Using UPET at the PET-OMat-S level, I obtained the density and mean nearest-neighbour distance of 10 crystals of three elements, as listed below. The column of mean atomic mass needs no calculation, since the formula determines it.

| crystal | structure | density (g/cm³) | mean nearest-neighbour distance (Å) | mean atomic mass (u) |
|---|---|---|---|---|
| GaAgTe2 | P-42_1m | 6.70 | 2.8327 | 108.2 |
| Co2RhIr | Pmm2 | 13.63 | 2.5613 | 103.2 |
| Ta4WC5 | R-3m | 14.51 | 2.2195 | 96.8 |
| In4Cu7Pd | P-3m1 | 9.07 | 2.6519 | 84.2 |
| Al2CoIr | P2_1 | 9.50 | 2.4372 | 76.3 |
| ZnCdO2 | Cm | 5.97 | 2.0550 | 52.4 |
| Ga3AsN2 | P3m1 | 5.69 | 2.0537 | 52.0 |
| Al7Co4Ir | Pmmm | 5.72 | 2.4287 | 51.4 |
| CaMoO3 | cubic perovskite | 4.70 | 2.1766 | 36.8 |
| Sc4Al3N7 | Cm | 4.12 | 2.0873 | 25.6 |

In most cases, the crystal with the higher mean atomic mass also has the higher density. I note an exception in GaAgTe2 and Ta4WC5: GaAgTe2 has the higher mean atomic mass (108.2 u, against 96.8 u for Ta4WC5), while its density of 6.70 g/cm³ is lower than the 14.51 g/cm³ of Ta4WC5. Although the atoms of GaAgTe2 are heavier, GaAgTe2 is the less dense of the two. The reason is its larger volume per atom, 26.8 Å³ compared with 11.1 Å³ for Ta4WC5.